# Density and volume per atom for crystals of two elements

The table below lists the density and volume per atom of 17 crystals of two elements, calculated with PBE in VASP. Mean atomic masses were obtained from the formulas, not from the calculations.

```
crystal	structure	density (g/cm³)	volume per atom (Å³)	mean atomic mass (u)
Pr4Hg	Pm-3m	6.2	41.1	152.8
CdTe	P4/nmm	5.1	38.9	120.0
SiTe	wurtzite	4.1	31.8	77.8
Si2Sb	Cccm	3.2	30.8	59.3
SnP4	Pm-3m	3.3	24.4	48.5
MgGe2	R-3m	4.4	21.5	56.5
GaS3	P6_3/mmc	3.7	18.8	41.5
WSe3	Cu3Au type	9.4	18.5	105.2
W3Se	Cu3Au type	15.8	16.6	157.6
LiS3	Im-3m	2.7	16.0	25.8
Ga2H	rutile	5.0	15.4	46.8
V2Si	antifluorite	4.7	15.4	43.3
BP2	P4_2	2.8	14.6	24.3
Nb2N	P-3m1	8.0	13.8	66.6
ZrH	Cccm	5.8	13.1	46.1
B2Se	cubic Laves	5.2	10.8	33.5
BeB12	Fm-3m	2.3	7.7	10.7
```

On the whole, the mean atomic mass follows the volume per atom, with a larger volume per atom usually accompanied by a higher mean atomic mass. One case against the tendency: GaS3, with a larger volume per atom than Nb2N (18.8 Å³ against 13.8 Å³), has a mean atomic mass of 41.5 u, which is lower than the 66.6 u of Nb2N. With almost equal volume per atom, 18.8 Å³ for GaS3 and 18.5 Å³ for WSe3, the two differ clearly in mean atomic mass: 41.5 u against 105.2 u. For volume per atom, the extremes are Pr4Hg with 41.1 Å³ and BeB12 with 7.7 Å³. Split by whether they contain boron, the crystals give mean values of volume per atom of 11.0 Å³ for the 3 that do and 22.6 Å³ for those that do not.